**Computed electron affinity, ionisation energy and band gap for sheets that contain sulfur**

Using PySCF at the PBE level, I obtained the electron affinity, ionisation energy and band gap for 10 sheets that contain sulfur, as tabulated below. All structures were relaxed with PBE+D3(BJ) prior to the calculations reported here.

```
crystal,form,electron affinity (eV),ionisation energy (eV),band gap (eV)
WS2,4 layers,3.88,4.96,1.1
Au2WS4,3 layers,4.15,4.97,0.8
MoS2,3 layers,4.20,5.22,1.0
Mo2Se3S,2 layers,4.14,5.30,1.2
PtS2,2 layers,4.53,5.35,0.8
WMoS4,2 layers,4.16,5.36,1.2
In2SeS,4 layers,4.78,5.62,0.8
Hf3SeS5,single layer,5.17,6.37,1.2
HfS2,2 layers,5.28,6.55,1.3
SnS2,single layer,5.50,7.06,1.6
```

In terms of electron affinity, SnS2 (5.50 eV) and WS2 (3.88 eV) mark the two ends of the set. I observe a tendency for the ionisation energy to increase along with the electron affinity, with some exceptions. An exception: Au2WS4 has a larger electron affinity than Mo2Se3S (4.15 eV against 4.14 eV), yet its ionisation energy of 4.97 eV is lower than the 5.30 eV of Mo2Se3S. I find a mean electron affinity of 4.06 eV for the 3 crystals that contain tungsten, and of 4.80 eV for all others.